## Densities of states near the Fermi level of crystals of two elements

I run PBE+D4 calculations in VASP for 8 crystals of two elements, and the table shows the resulting densities of states near the Fermi level. Before these calculations, PBE serves to relax the crystal structures. I include the mean atomic mass for comparison, but it comes straight from the formula, not from the calculations.

```
crystal,structure,mean atomic mass (u),DOS within 0.2 eV of the Fermi level (states/eV per atom)
GaAu,Pnma,133.3,0.27
Cu3Sb,Pmmn,78.1,0.32
CuSe,wurtzite,71.3,0.81
SrSi2,I4_1/amd,47.9,0.31
AlCu3,Pmmn,54.4,0.32
Au3Bi,Pmmn,200.0,0.44
AlAu,P2_1/m,112.0,0.27
AlAu,R-3m,112.0,0.36
```

Sorting by density of states near the Fermi level does not bring the mean atomic mass into any clear order in this set.